We start with 8 crystals that contain carbon. Their band gap, volume per atom and electronic permittivity were calculated with PBEsol in VASP, and the table shows the results. Unlike the other columns, the mean atomic mass needs no calculation of this kind, since it is fixed by the formula.

| crystal | structure | band gap (eV) | volume per atom (Å³) | mean atomic mass (u) | electronic relative permittivity |
|---|---|---|---|---|---|
| Be2C | antifluorite | 1.064 | 6.7 | 10.0 | 7.003 |
| AuCSN | R3m | 0.996 | 20.6 | 63.8 | 5.402 |
| Al2CO | P-6m2 | 1.788 | 10.5 | 20.5 | 5.297 |
| MgC2 | P4_2/mnm | 2.321 | 12.6 | 16.1 | 4.262 |
| CaC2 | I4/mmm | 1.053 | 15.5 | 21.4 | 4.184 |
| SrMgC4 | Cmmm | 1.709 | 16.7 | 26.7 | 3.739 |
| CO2 | P3_121 | 6.077 | 7.2 | 14.7 | 3.485 |
| CaMg2C3N6 | C2/m | 3.729 | 11.9 | 17.4 | 3.441 |

The electronic permittivity is highest for Be2C (7.003) and lowest for CaMg2C3N6 (3.441). The band gap runs against the electronic permittivity here. In most pairs of crystals, the one with the higher electronic permittivity has the smaller band gap. One exception is worth pointing out: Al2CO has a higher electronic permittivity than CaC2 (5.297 against 4.184), but its band gap is larger, 1.788 eV compared with 1.053 eV. Comparing MgC2 with SrMgC4 gives another counterexample. The electronic permittivity of MgC2, at 4.262, is higher than the 3.739 of SrMgC4, whereas its band gap, at 2.321 eV, is larger than the 1.709 eV found for SrMgC4. Although the electronic permittivity is almost equal for CO2 (3.485) and CaMg2C3N6 (3.441), their band gap differs clearly, 6.077 eV against 3.729 eV.